# Overview of the calculated Poisson's ratio, longitudinal speed of sound, bulk modulus and Young's modulus of crystals that contain oxygen

Listed below are the Poisson's ratio, longitudinal speed of sound, bulk modulus and Young's modulus of 9 crystals that contain oxygen, as calculated with SevenNet-0 in SevenNet.

| crystal | Poisson's ratio | longitudinal speed of sound (km/s) | bulk modulus (GPa) | Young's modulus (GPa) |
|---|---|---|---|---|
| LuGaO3 (Cm) | 0.29 | 3.69 | 47.78 | 59.56 |
| LiInO (C2/m) | 0.38 | 3.95 | 52.10 | 38.60 |
| MgZnCdO3 (Cm) | 0.37 | 5.57 | 112.32 | 90.02 |
| Ba2LaVO6 (C2/m) | 0.40 | 5.10 | 120.14 | 72.79 |
| Y2AlInO6 (R3) | 0.29 | 6.15 | 127.21 | 158.94 |
| LaScAl2O6 (P-3m1) | 0.32 | 7.27 | 158.15 | 168.08 |
| AlInO3 (R32) | 0.32 | 6.95 | 179.32 | 196.67 |
| YTaSiGeO8 (I-4) | 0.36 | 6.32 | 182.47 | 156.89 |
| LaTiAl2O6 (P4/mmm) | 0.32 | 7.88 | 219.54 | 237.23 |

A broad positive relation between longitudinal speed of sound and Young's modulus is seen: the crystals with a higher longitudinal speed of sound mostly show a higher Young's modulus. One deviation is seen for LiInO compared with LuGaO3: the longitudinal speed of sound is higher for LiInO (3.95 km/s) than for LuGaO3 (3.69 km/s), whereas the Young's modulus of LiInO (38.60 GPa) is lower than that of LuGaO3 (59.56 GPa). The highest Young's modulus in the table is found for LaTiAl2O6 (237.23 GPa), and the lowest Young's modulus for LiInO (38.60 GPa).